The table covers 8 crystals of space group R-3m that contain sulfur. Its columns give the density, transverse speed of sound, Young's modulus and bulk modulus, computed with r2SCAN in the unnamed code.

\begin{tabular}{lrrrr}
\hline
crystal & density (g/cm³) & transverse speed of sound (km/s) & Young's modulus (GPa) & bulk modulus (GPa) \\
\hline
ZrSn3S8 & 4.09 & 2.6 & 67.2 & 43.0 \\
Sn2SeS3 & 4.65 & 2.5 & 69.1 & 43.1 \\
Ge2SeS3 & 4.33 & 2.8 & 86.4 & 57.1 \\
CsCrS2 & 4.47 & 2.9 & 90.1 & 57.4 \\
KCrS2 & 3.16 & 3.5 & 97.1 & 61.3 \\
Ti2Ni3S2 & 5.94 & 3.1 & 153.4 & 136.7 \\
Hf2Ni3S2 & 9.72 & 2.5 & 163.9 & 146.9 \\
Ir3Sn2S2 & 11.50 & 2.4 & 170.9 & 131.2 \\
\hline
\end{tabular}

Crystals with a higher density tend to have a higher Young's modulus as well. The rule is not strict. Sn2SeS3 is an exception. Its density is higher than that of KCrS2 (4.65 g/cm³ against 3.16 g/cm³). Yet its Young's modulus is lower: 69.1 GPa against 97.1 GPa.